## Maximum atomic spin moments: calculated values for crystals that contain bismuth

The 6 crystals that contain bismuth in this table are compared by maximum atomic spin moments. The calculations used r2SCAN and were run in VASP 6.6.1. The structures used here come from an earlier relaxation with LDA. Unlike the calculated properties, the mean atomic mass requires nothing beyond the formula.

| crystal | max. spin moment of an atom (μB) | mean atomic mass (u) |
|---|---|---|
| CoGeBi2O6 (R3) | 2.631 | 64.55 |
| MgMn2BiSb (P3m1) | 2.726 | 92.98 |
| CaMn2BiSb (P3m1) | 3.955 | 96.14 |
| LaMn2BiSb (P3m1) | 3.958 | 115.91 |
| SrMn2BiSb (P3m1) | 4.008 | 105.65 |
| BaMn2BiSb (P3m1) | 4.041 | 115.59 |

Sorted by mean atomic mass, the crystals fall roughly into the same order by maximum atomic spin moment. A higher mean atomic mass usually comes with a larger maximum atomic spin moment. The tendency does not hold for LaMn2BiSb and SrMn2BiSb. The mean atomic mass of LaMn2BiSb, 115.91 u, is higher than that of SrMn2BiSb, 105.65 u, but its maximum atomic spin moment, 3.958 μB, is smaller than the 4.008 μB of SrMn2BiSb. Of the crystals listed, BaMn2BiSb has the largest maximum atomic spin moment, 4.041 μB, and CoGeBi2O6 has the smallest, 2.631 μB. In the series MgMn2BiSb 2.726 μB, CaMn2BiSb 3.955 μB, SrMn2BiSb 4.008 μB, BaMn2BiSb 4.041 μB, one element is replaced at each step by the next element down its group, and the maximum atomic spin moment increases every time.